For 12 gold-doped crystals, the following table gives the distance to the site's neighbours and change in volume per atom. These values come from calculations with r2SCAN+D3(BJ), carried out in the unnamed code.

| crystal | crystal structure | defect | mean distance to neighbours (Å) | change in volume (%) |
|---|---|---|---|---|
| BeCdHgSe3 | P3m1 | Au-doped, cell of 24 atoms | 2.56 | -1.793 |
| GaSe | P-6m2 | Au-doped, cell of 32 atoms | 2.49 | -0.533 |
| ZnO | wurtzite | Au-doped, cell of 36 atoms | 2.23 | 1.524 |
| ZnGa2S4 | P-42m | Au-doped, cell of 28 atoms | 2.44 | 1.423 |
| Sb2Te3 | R-3m | Au-doped, cell of 35 atoms | 2.95 | -2.453 |
| GaN | wurtzite | Au-doped, cell of 36 atoms | 2.17 | 1.936 |
| SiC | wurtzite | Au-doped, cell of 72 atoms | 2.12 | 1.276 |
| TiSe2 | CdI2 type | Au-doped, cell of 27 atoms | 2.62 | 0.367 |
| ZrO2 | P2_1/c | Au-doped, cell of 24 atoms | 2.22 | 0.305 |
| ZnHgS2 | P6_3mc | Au-doped, cell of 32 atoms | 2.45 | -1.083 |
| ZnCdSi2As4 | I-4 | Au-doped, cell of 64 atoms | 2.52 | 0.290 |
| ZnS | P6_3mc | Au-doped, cell of 48 atoms | 2.44 | 0.530 |

The distance to the site's neighbours ranges from 2.12 Å for Au-doped SiC up to 2.95 Å for Au-doped Sb2Te3, so these two crystals mark the smallest and the largest distance to the site's neighbours in the table. If we order the crystals by change in volume per atom, we see that those with a larger change in volume per atom mostly have a smaller distance to the site's neighbours, though not in every case. Au-doped TiSe2 and Au-doped ZnHgS2 run against this tendency. Au-doped TiSe2 has the larger change in volume per atom (0.367 % against -1.083 %), while its distance to the site's neighbours of 2.62 Å is larger than the 2.45 Å of Au-doped ZnHgS2. The same reversal appears when Au-doped ZnGa2S4 is compared with Au-doped ZrO2. The change in volume per atom of Au-doped ZnGa2S4, 1.423 %, is larger than that of Au-doped ZrO2, 0.305 %, whereas the distance to the site's neighbours of Au-doped ZnGa2S4 is larger, at 2.44 Å against 2.22 Å.